The table lists the mean nearest-neighbour distance and minimum direct gap of 16 films that contain silicon, calculated with r2SCAN in VASP 6.6.1.

```
crystal	crystal structure	film	mean nearest-neighbour distance (Å)	minimum direct gap (eV)
HfSiO4(100)	P-42_1m	9.0 Å	1.73	5.2
ZrSiO4(110)	I4_1/amd	7.0 Å	1.72	4.7
SiO2(010)	Cc	4.4 Å	1.63	6.3
HfSiC2(11-20)	P3m1	10.1 Å	1.91	1.5
ZrSiC2(11-20)	R3m	9.9 Å	1.93	1.1
CdSiTeC(11-20)	R3m	3.9 Å	2.03	1.7
SnSiO4(010)	Cmmm	16.1 Å	1.84	2.2
ZnSiO3(11-20)	R3m	11.0 Å	1.75	3.5
LiInSi2O6(001)	C2/c	7.6 Å	1.69	2.1
MgSiO3(0001)	R-3	18.3 Å	1.81	4.7
MgSiN2(010)	Pna2_1	12.9 Å	1.79	3.8
Si3Ge4C(11-20)	P3m1	3.7 Å	2.15	1.0
NaAlSi(100)	P4/nmm	8.2 Å	2.69	0.3
SiGeN2O(010)	Cc	8.5 Å	1.68	2.9
CaLi2SiO4(100)	I-42m	5.0 Å	1.77	4.0
Mg2Si(111)	antifluorite	11.0 Å	2.70	1.6
```

SiO2(010) has the largest minimum direct gap in the table (6.3 eV), and NaAlSi(100) the smallest minimum direct gap (0.3 eV). A larger mean nearest-neighbour distance generally goes with a smaller minimum direct gap in this set. MgSiO3(0001) and LiInSi2O6(001) run counter to this trend. The mean nearest-neighbour distance is 1.81 Å for MgSiO3(0001) and 1.69 Å for LiInSi2O6(001), whereas the minimum direct gap is 4.7 eV and 2.1 eV, so that the minimum direct gap of MgSiO3(0001) is larger despite its larger mean nearest-neighbour distance. ZrSiO4(110) (1.72 Å) and LiInSi2O6(001) (1.69 Å) are nearly matched in mean nearest-neighbour distance. Their minimum direct gap, by contrast, is 4.7 eV and 2.1 eV, respectively. For the 9 crystals that contain oxygen, the minimum direct gap averages 4.0 eV. The other crystals average 1.6 eV.